Crystals that contain indium and their calculated density, band gap, volume per atom and phonon-limited hole mobility at 300 K

We consider 12 crystals that contain indium. Their density, band gap, volume per atom and phonon-limited hole mobility at 300 K were calculated at the r2SCAN level with VASP and are listed in the table. For the mobility, the bands were fitted to HSE06 in VASP, and the electron–phonon couplings come from a GGA in Quantum ESPRESSO.

| crystal | density (g/cm³) | band gap (eV) | volume per atom (Å³) | hole mobility at 300 K (cm²/(V s)) |
|---|---|---|---|---|
| AlIn2As3 (P3m1) | 5.025 | 0.69 | 26.51 | 399.96 |
| AlGaIn2N4 (P3m1) | 6.002 | 0.83 | 13.22 | 36.16 |
| Al2InAs3 (P3m1) | 4.421 | 1.37 | 24.63 | 279.36 |
| Y2AlInN4 (P3m1) | 4.992 | 1.49 | 15.62 | 17.72 |
| InAlN2 (Pmn2_1) | 5.530 | 1.49 | 12.75 | 42.63 |
| AlIn2P3 (P3m1) | 4.052 | 1.69 | 23.87 | 180.60 |
| Al2InAsP2 (P3m1) | 3.687 | 1.70 | 22.94 | 185.36 |
| AlGa2InP4 (P-4m2) | 3.894 | 1.74 | 21.59 | 183.37 |
| InAlN2 (Pmc2_1) | 5.519 | 1.80 | 12.77 | 44.23 |
| Al2InAsP2 (I-4m2) | 3.695 | 1.84 | 22.89 | 220.58 |
| AlInP2 (Pmn2_1) | 3.692 | 1.85 | 22.91 | 196.14 |
| Al2GaInN4 (Amm2) | 5.148 | 2.13 | 11.88 | 74.91 |

The phonon-limited hole mobility at 300 K ranges from 17.72 cm²/(V s) for Y2AlInN4 to 399.96 cm²/(V s) for AlIn2As3. In general, the volume per atom is larger where the phonon-limited hole mobility at 300 K is higher, with some exceptions. An example that departs from the trend is Al2GaInN4. Its phonon-limited hole mobility at 300 K of 74.91 cm²/(V s) lies above the 17.72 cm²/(V s) of Y2AlInN4, yet its volume per atom is smaller: 11.88 Å³ against 15.62 Å³. Taking only the 5 crystals that contain nitrogen, the mean phonon-limited hole mobility at 300 K comes to 43.13 cm²/(V s). Over all other entries it is 235.05 cm²/(V s). Calculations of this kind do not show whether all of these crystals can be made, and some of them exist only on paper.